### Computed mean nearest-neighbour distance and surface energy for a set of films with (100) faces that contain oxygen

We begin with a table of 20 films with (100) faces that contain oxygen. It shows the mean nearest-neighbour distance and surface energy of each crystal, calculated in MACE with MACE-MPA-0.

<table>
<tr><th>crystal</th><th>crystal structure</th><th>film</th><th>mean nearest-neighbour distance (Å)</th><th>surface energy (J/m²)</th></tr>
<tr><td>LaCuSeO(100)</td><td>P4/nmm</td><td>6.0 Å</td><td>2.3517</td><td>0.8</td></tr>
<tr><td>YClO(100)</td><td>P4/nmm</td><td>5.9 Å</td><td>2.3512</td><td>0.8</td></tr>
<tr><td>BaSrHf2O6(100)</td><td>I-42m</td><td>11.7 Å</td><td>2.1531</td><td>1.2</td></tr>
<tr><td>SrHf2PbO6(100)</td><td>I-42m</td><td>11.4 Å</td><td>2.1437</td><td>1.1</td></tr>
<tr><td>La2CuO4(100)</td><td>I4/mmm</td><td>4.0 Å</td><td>2.1355</td><td>0.9</td></tr>
<tr><td>Nd2CuO4(100)</td><td>I4/mmm</td><td>3.9 Å</td><td>2.1154</td><td>0.9</td></tr>
<tr><td>ScInO3(100)</td><td>C2/m</td><td>17.2 Å</td><td>2.0781</td><td>0.9</td></tr>
<tr><td>SnO2(100)</td><td>P4_2/mnm</td><td>4.8 Å</td><td>2.0392</td><td>1.1</td></tr>
<tr><td>Mg4ZnO5(100)</td><td>C2/m</td><td>12.9 Å</td><td>2.0295</td><td>2.6</td></tr>
<tr><td>PtRuO4(100)</td><td>Cmmm</td><td>6.4 Å</td><td>1.9515</td><td>0.9</td></tr>
<tr><td>HfTiO4(100)</td><td>C2/m</td><td>15.4 Å</td><td>1.9501</td><td>0.9</td></tr>
<tr><td>GaInO3(100)</td><td>C2/m</td><td>12.9 Å</td><td>1.9284</td><td>0.4</td></tr>
<tr><td>CoSbO4(100)</td><td>I-4m2</td><td>7.8 Å</td><td>1.9284</td><td>0.6</td></tr>
<tr><td>TiRuO4(100)</td><td>Cmmm</td><td>6.5 Å</td><td>1.9050</td><td>0.7</td></tr>
<tr><td>TaCrO4(100)</td><td>Pmn2_1</td><td>9.1 Å</td><td>1.8741</td><td>1.2</td></tr>
<tr><td>AlInO3(100)</td><td>C2/m</td><td>18.9 Å</td><td>1.8597</td><td>0.4</td></tr>
<tr><td>LiGaO2(100)</td><td>Pna2_1</td><td>10.8 Å</td><td>1.8473</td><td>1.2</td></tr>
<tr><td>TiGeO4(100)</td><td>Pmn2_1</td><td>4.4 Å</td><td>1.7849</td><td>1.6</td></tr>
<tr><td>SiGeO4(100)</td><td>Pmn2_1</td><td>8.4 Å</td><td>1.7731</td><td>2.0</td></tr>
<tr><td>LaNbSi2O8(100)</td><td>I-4m2</td><td>10.3 Å</td><td>1.7417</td><td>0.4</td></tr>
</table>

We find no clear connection between surface energy and mean nearest-neighbour distance among these crystals. Of the crystals in the table, LaCuSeO(100) has the largest mean nearest-neighbour distance, 2.3517 Å, and LaNbSi2O8(100) has the smallest, 1.7417 Å.